Computed values of ionisation energy, minimum direct gap and electron affinity for films that contain nitrogen

The table below lists the ionisation energy, minimum direct gap and electron affinity of 8 films that contain nitrogen. All values were calculated with LDA using Quantum ESPRESSO. Prior to these calculations, the structures had been relaxed with PBEsol.

| crystal | crystal structure | film | ionisation energy (eV) | minimum direct gap (eV) | electron affinity (eV) |
|---|---|---|---|---|---|
| GaInN2(010) | Pmc2_1 | 17.5 Å | 5.49 | 0.536 | 5.0 |
| ScN(110) | rock salt | 6.3 Å | 3.78 | 1.018 | 2.9 |
| Ge3N4(0001) | P6_3/m | 6.2 Å | 6.53 | 1.202 | 5.3 |
| Ca2HN(10-10) | P-3m1 | 9.0 Å | 2.83 | 1.280 | 1.6 |
| NbNO(001) | P2_1/c | 5.1 Å | 7.14 | 1.629 | 5.5 |
| AlGa2N3(010) | Immm | 8.3 Å | 4.87 | 1.679 | 4.0 |
| NaSi2N3(110) | Cmc2_1 | 14.3 Å | 4.74 | 3.367 | 1.6 |
| BN(11-20) | wurtzite | 6.4 Å | 6.79 | 3.929 | 3.3 |

The ionisation energy tends to be higher where the electron affinity is larger. The tendency does not hold for GaInN2(010) and BN(11-20). Here GaInN2(010) has the larger electron affinity (5.0 eV, against 3.3 eV for BN(11-20)), but its ionisation energy, 5.49 eV, is lower than the 6.79 eV found for BN(11-20). The highest ionisation energy in the table is found for NbNO(001) (7.14 eV), and the lowest ionisation energy for Ca2HN(10-10) (2.83 eV).